# Calculated maximum atomic spin moment and work function of films with (0001) faces

The table lists the maximum atomic spin moment and work function of 12 films with (0001) faces. All values were calculated with PBE in SIESTA 5.4.2.

| crystal | crystal structure | film | max. spin moment of an atom (μB) | work function (eV) |
|---|---|---|---|---|
| NiIr2(0001) | CdI2 type | 6.4 Å | 0.8 | 5.561 |
| Co2Ir(0001) | – | 12 Å, Ir at the surface | 1.7 | 5.411 |
| Co2Rh(0001) | – | 12 Å, Rh at the surface | 1.8 | 5.120 |
| Co2Cu(0001) | – | 12 Å, Cu at the surface | 1.6 | 4.925 |
| Co3Ir(0001) | P6_3/mmc | 4.1 Å | 1.8 | 4.817 |
| Ni(0001) | hcp | 18.4 Å | 0.7 | 4.767 |
| Co(0001) | – | 12 Å, Co at the surface | 1.7 | 4.757 |
| FeCo2(0001) | CdI2 type | 6.2 Å | 2.5 | 4.587 |
| Al3Fe2(0001) | – | 12 Å, Fe at the surface | 2.7 | 4.435 |
| Mn3Ge(0001) | P6_3/mmc | 8.3 Å | 2.8 | 4.340 |
| Fe3Co2(0001) | R-3m | 4.1 Å | 2.7 | 3.990 |
| Fe4CoNi2(0001) | R-3m | 17.2 Å | 3.1 | 3.443 |

The largest maximum atomic spin moment in the table belongs to Fe4CoNi2(0001), at 3.1 μB. The smallest belongs to Ni(0001), at 0.7 μB. Crystals with a larger work function mostly have a smaller maximum atomic spin moment. The tendency does not hold for Co2Ir(0001) and Ni(0001). The work function of Co2Ir(0001) is 5.411 eV, that of Ni(0001) is 4.767 eV. The maximum atomic spin moment of Co2Ir(0001) is 1.7 μB, that of Ni(0001) is 0.7 μB, so it is larger for Co2Ir(0001). Compare Co3Ir(0001) with Ni(0001). The work function is almost equal, 4.817 eV against 4.767 eV. The maximum atomic spin moment is not, 1.8 μB against 0.7 μB.